For 8 crystals that contain tin, the mean nearest-neighbour distance, formation energy and density were computed with PBEsol. The program used was Quantum ESPRESSO. The table summarises the results. Only the mean atomic mass is not a calculated quantity here, as it follows from the formula.

| crystal | structure | mean nearest-neighbour distance (Å) | mean atomic mass (u) | formation energy (eV/atom) | density (g/cm³) |
|---|---|---|---|---|---|
| SrSnO3 | Imma | 2.14 | 50.9 | -2.330 | 6.38 |
| La2HgSnO6 | P4/mmm | 2.20 | 69.3 | -1.888 | 7.88 |
| Ni3Pt3Sn2 | P-4m2 | 2.69 | 124.8 | -0.331 | 14.44 |
| NiAuSn2 | P-31m | 2.65 | 123.3 | -0.203 | 10.50 |
| OsSnO | Pmn2_1 | 2.10 | 108.3 | -0.148 | 11.50 |
| Au6HgSn | R-3m | 2.84 | 187.6 | 0.005 | 17.15 |
| SiGe2Sn | P-4m2 | 2.48 | 73.0 | 0.068 | 4.93 |
| Si5Ge3Sn2 | R3m | 2.43 | 59.6 | 0.111 | 4.21 |

There is a general tendency for the mean nearest-neighbour distance to be larger where the mean atomic mass is higher. The trend does not hold for OsSnO and Si5Ge3Sn2. Although the mean atomic mass of OsSnO is higher (108.3 u compared with 59.6 u), its mean nearest-neighbour distance of 2.10 Å is smaller than the 2.43 Å of Si5Ge3Sn2. Among these crystals, the mean nearest-neighbour distance is largest for Au6HgSn and smallest for OsSnO, with values of 2.84 Å and 2.10 Å respectively.